This table gives calculated electron affinity and ionisation energy for 9 sheets that contain indium. The method is r2SCAN+rVV10, and the program is VASP 6.6.1. The structures used here come from an earlier relaxation with PBE+D3(BJ).

```
crystal                     form  electron affinity (eV)  ionisation energy (eV)
In2TeSe                 2 layers                    4.27                     5.4
GaInSe2                 2 layers                    4.26                     5.8
InBrO                   2 layers                    4.80                     7.6
InSe                    2 layers                    4.46                     5.9
GaInSeS                 2 layers                    4.52                     6.2
InS        turned 180°, S over S                    4.50                     6.5
InAgI4              single layer                    4.82                     5.8
InTe     turned 180°, Te over Te                    3.87                     5.4
InClO                   2 layers                    4.95                     8.0
```

There is a tendency for the electron affinity to be larger in crystals whose ionisation energy is higher. The tendency does not hold for InS and InAgI4. The ionisation energy of InS is higher (6.5 eV against 5.8 eV), but its electron affinity is smaller (4.50 eV against 4.82 eV).